Table of calculated entropy at 298 K and lattice parameter a: crystals with the rock-salt structure

This table gives calculated values, not measured ones: the entropy at 298 K and lattice parameter a of 9 crystals with the rock-salt structure, obtained with PET-OMAD-S in UPET. We take the mean atomic mass from the formula, not from the calculations.

```
crystal  entropy at 298 K (J/(K·mol of atoms))  mean atomic mass (u)  a (Å)
VC                                       16.54                 31.48  4.117
GaN                                      19.49                 41.87  4.222
ScP                                      23.48                 37.97  5.246
YS                                       29.30                 60.48  5.458
RbF                                      40.53                 52.23  5.612
SnAs                                     44.01                 96.82  5.711
LaP                                      37.94                 84.94  5.995
BaS                                      40.36                 84.70  6.345
RbCl                                     47.92                 60.46  6.543
```

In general, the lattice parameter a rises with the entropy at 298 K, although not in every case. Counter to this tendency, the lattice parameter a of RbF (5.612 Å) is smaller than that of LaP (5.995 Å), even though the entropy at 298 K of RbF is higher (40.53 J/(K·mol of atoms) vs 37.94 J/(K·mol of atoms)).

Likewise, SnAs reaches a higher entropy at 298 K than BaS, 44.01 J/(K·mol of atoms) compared with 40.36 J/(K·mol of atoms), while its lattice parameter a is smaller, with 5.711 Å for SnAs and 6.345 Å for BaS. Of all entries, RbCl reaches the highest entropy at 298 K (47.92 J/(K·mol of atoms)), while VC shows the lowest (16.54 J/(K·mol of atoms)).